**The formation energies of crystals of space group R-3m**

Using PBEsol in GPAW, we calculated the formation energies of 9 crystals of space group R-3m, and the results are collected in the table below. Unlike the other columns, the mean atomic mass was not calculated but simply read off the chemical formula.

| crystal | formation energy (eV/atom) | mean atomic mass (u) |
|---|---|---|
| Ag2Bi | 0.1631 | 142 |
| ZrSn3S8 | −0.6810 | 59 |
| BaHgTe2 | −0.7621 | 148 |
| Lu2BiP | −1.1433 | 147 |
| Zr2TeS3 | −1.4050 | 68 |
| Ba2PBr | −1.6396 | 96 |
| Cs4MnNi3F12 | −2.2117 | 50 |
| SrNiF6 | −2.4248 | 33 |
| CaReF6 | −2.6310 | 43 |

On the whole, crystals with a higher mean atomic mass also have a higher formation energy, though the rule is not strict. One pair that breaks the pattern is BaHgTe2 and Ag2Bi. Although BaHgTe2 has a higher mean atomic mass (148 u, compared with 142 u for Ag2Bi), its formation energy is lower (−0.7621 eV/atom, compared with 0.1631 eV/atom). The formation energy spans the range from −2.6310 eV/atom for CaReF6 to 0.1631 eV/atom for Ag2Bi.